# Films with (100) faces: density of states near the Fermi level and work function

The table lists the density of states near the Fermi level and work function of 13 films with (100) faces. All values were calculated with PBEsol in VASP 6.6.1.

\begin{tabular}{lrrrr}
\hline
crystal & crystal structure & film & DOS within 0.2 eV of the Fermi level (states/eV per atom) & work function (eV) \\
\hline
TiW(100) & Cmmm & 9.4 Å & 1.4 & 3.90 \\
TaNb3N4(100) & Imm2 & 7.3 Å & 0.5 & 4.23 \\
IrRu3(100) & Imm2 & 6.8 Å & 1.3 & 4.64 \\
IrO2(100) & – & 11 Å, O at the surface & 0.8 & 6.13 \\
NbAl2Ni(100) & I-4m2 & 9.4 Å & 0.8 & 4.22 \\
MoSi2(100) & I4/mmm & 4.8 Å & 0.8 & 4.82 \\
ZrTi2NbSi4(100) & – & 10 Å, Nb at the surface & 0.5 & 4.07 \\
TaNbN2(100) & Imm2 & 4.4 Å & 0.8 & 4.04 \\
BiAs(100) & C2/m & 14.4 Å & 0.2 & 4.31 \\
WSiO4(100) & Cmmm & 12.7 Å & 0.1 & 5.35 \\
Nb3GaSi3As2(100) & – & 10 Å, Ga at the surface & 0.8 & 4.48 \\
Ni2Cu3(100) & C2/m & 7.2 Å & 1.3 & 4.89 \\
Hf2TiNbSi4(100) & – & 7 Å, Nb at the surface & 0.7 & 4.01 \\
\hline
\end{tabular}

Top of the range in work function: IrO2(100), 6.13 eV. Bottom: TiW(100), 3.90 eV. In this set, the density of states near the Fermi level does not follow the work function.